GPAW 26.7.0 was used with PBEsol to calculate the band gap, lattice parameter a and density of the 11 crystals of space group Fm-3m that contain chlorine tabulated below. Please note that the mean atomic mass is fixed by the formula alone and is not one of the calculated quantities.

| crystal | band gap (eV) | a (Å) | density (g/cm³) | mean atomic mass (u) |
|---|---|---|---|---|
| Li2SnCl6 | 2.16 | 9.649 | 2.553 | 38.4 |
| K2LiSbCl6 | 2.82 | 10.223 | 2.608 | 42.0 |
| Na2SnCl6 | 2.22 | 9.741 | 2.712 | 41.9 |
| K2SnCl6 | 2.34 | 9.920 | 2.787 | 45.5 |
| Rb2SnCl6 | 2.44 | 10.068 | 3.269 | 55.8 |
| Rb2SbCl6 | 0.00 | 10.078 | 3.279 | 56.2 |
| Cs2TiCl6 | 2.24 | 10.158 | 3.336 | 58.5 |
| Cs2SnCl6 | 2.60 | 10.327 | 3.602 | 66.4 |
| Cs2GaTlCl6 | 2.10 | 10.684 | 4.099 | 75.3 |
| Cs2CuBiCl6 | 0.84 | 10.368 | 4.476 | 75.1 |
| Cs2AuAsCl6 | 0.00 | 10.293 | 4.571 | 75.0 |

- Cs2GaTlCl6 has the largest lattice parameter a of all entries, at 10.684 Å. At the other end is Li2SnCl6, with 9.649 Å.
- On the whole, mean atomic mass and lattice parameter a rise together: where the mean atomic mass is higher, the lattice parameter a tends to be larger as well.
- One counter-example is Rb2SnCl6, whose mean atomic mass of 55.8 u is higher than the 42.0 u of K2LiSbCl6. Even so, its lattice parameter a is smaller, at 10.068 Å compared with 10.223 Å.
- Moving down the group in the series Li2SnCl6 9.649 Å, Na2SnCl6 9.741 Å, K2SnCl6 9.920 Å, Rb2SnCl6 10.068 Å, Cs2SnCl6 10.327 Å, the lattice parameter a goes up with each step.
- Averaged over the 5 entries that contain caesium, the lattice parameter a is 10.366 Å, compared with 9.947 Å for the rest.

Measured band gaps are usually larger than those obtained with PBEsol.